## Crystals that contain tantalum: volumes per atom

For 6 crystals that contain tantalum, the table gives the volumes per atom obtained from revPBE+D3(BJ) calculations in the unnamed plane-wave code. Mean atomic masses in the table follow directly from the formulas and are not results of the calculations.

```
crystal  structure  volume per atom (Å³)  mean atomic mass (u)
Ta2O5         P2/m                  14.0                    63
TaSi2       P6_422                  13.9                    79
TaN         P6/mmm                  11.3                    97
TaN          P-62m                  11.2                    97
TaC      rock salt                  10.9                    96
TaN      rock salt                  10.4                    97
```

In general, a larger volume per atom goes with a lower mean atomic mass in this table. An exception is TaN (P6/mmm) against TaC: TaN (P6/mmm) has the larger volume per atom of the two (11.3 Å³ against 10.9 Å³), yet its mean atomic mass of 97 u is higher than that of TaC (96 u). Of the entries, 3 contain nitrogen, and their mean volume per atom is 11.0 Å³, compared with 12.9 Å³ for the remaining crystals.